**Computed mean nearest-neighbour distance and density of states near the Fermi level of crystals of space group P4/mmm that contain tantalum**

Each row of the table is one of 10 crystals of space group P4/mmm that contain tantalum. The columns hold mean nearest-neighbour distance and density of states near the Fermi level, and these were computed in CP2K 2026.2 with PBE.

```
crystal    mean nearest-neighbour distance (Å)  DOS within 0.2 eV of the Fermi level (states/eV per atom)
TiTaSn2O6                                2.140                                                      0.351
TiTaN2                                   2.156                                                      0.462
SrTa2SnO6                                2.187                                                      0.400
TaWC2                                    2.202                                                      0.401
TaNbCN                                   2.215                                                      0.391
ZrTaB2                                   2.363                                                      0.323
TaWSi2                                   2.534                                                      0.658
TaWGe2                                   2.602                                                      0.769
Ta3Pt5W2                                 2.788                                                      0.707
ZrTa                                     2.918                                                      1.556
```

The mean nearest-neighbour distance is largest for ZrTa (2.918 Å) and smallest for TiTaSn2O6 (2.140 Å). Most crystals with a larger mean nearest-neighbour distance also have a higher density of states near the Fermi level. This is a tendency, not a strict rule. ZrTaB2 and TiTaN2 go against this tendency. ZrTaB2 has the larger mean nearest-neighbour distance of the two (2.363 Å and 2.156 Å), but its density of states near the Fermi level of 0.323 states/eV per atom is lower than that of TiTaN2, which is 0.462 states/eV per atom. The mean nearest-neighbour distance rises steadily along TaWC2 2.202 Å, TaWSi2 2.534 Å, TaWGe2 2.602 Å. Each step replaces one element by the next one down its group.